Results for films with (111) faces: surface energy, band gap, work function and mean nearest-neighbour distance

Below are calculated values of surface energy, band gap, work function and mean nearest-neighbour distance for 15 films with (111) faces. All calculations used r2SCAN in VASP.

| crystal | crystal structure | film | surface energy (J/m²) | band gap (eV) | work function (eV) | mean nearest-neighbour distance (Å) |
|---|---|---|---|---|---|---|
| IrSi2(111) | fluorite | 16.4 Å | 1.1 | 0.0 | 5.105 | 2.4342 |
| TiAl3(111) | Cu3Au type | 6.8 Å | 1.2 | 0.0 | 4.587 | 2.7390 |
| Al3Cu(111) | Cu3Au type | 4.5 Å | 0.9 | 0.0 | 4.321 | 2.7115 |
| Th3Y(111) | Cu3Au type | 5.7 Å | 1.0 | 0.0 | 3.552 | 3.4070 |
| ThTl3(111) | Cu3Au type | 5.5 Å | 0.8 | 0.0 | 3.548 | 3.1189 |
| LuGa3(111) | Cu3Au type | 7.2 Å | 1.1 | 0.0 | 4.138 | 2.8540 |
| Al2Cu(111) | antifluorite | 6.6 Å | 1.4 | 0.0 | 4.381 | 2.4412 |
| Pd3Sn(111) | Cu3Au type | 13.8 Å | 1.3 | 0.0 | 4.808 | 2.8018 |
| Th3Na(111) | Cu3Au type | 8.6 Å | 0.9 | 0.0 | 3.502 | 3.4495 |
| Ru2P(111) | antifluorite | 6.3 Å | 1.9 | 0.0 | 4.649 | 2.3653 |
| Ni(111) | fcc | 4.1 Å | 2.1 | 0.0 | 4.996 | 2.4114 |
| CdPt3(111) | Cu3Au type | 11.5 Å | 1.3 | 0.0 | 4.987 | 2.7990 |
| Sr(111) | bcc | 10.8 Å | 0.5 | 0.0 | 2.416 | 4.0352 |
| SrCa3(111) | Cu3Au type | 12.9 Å | 0.5 | 0.0 | 2.959 | 3.9507 |
| TiNi3(111) | Cu3Au type | 6.2 Å | 2.4 | 0.0 | 4.869 | 2.4866 |

The surface energy and the work function tend to rise together. Where the surface energy is higher, the work function is mostly larger. The tendency does not hold for Ru2P(111) and IrSi2(111). Although Ru2P(111) has the higher surface energy, 1.9 J/m² against 1.1 J/m², its work function of 4.649 eV is smaller than the 5.105 eV of IrSi2(111).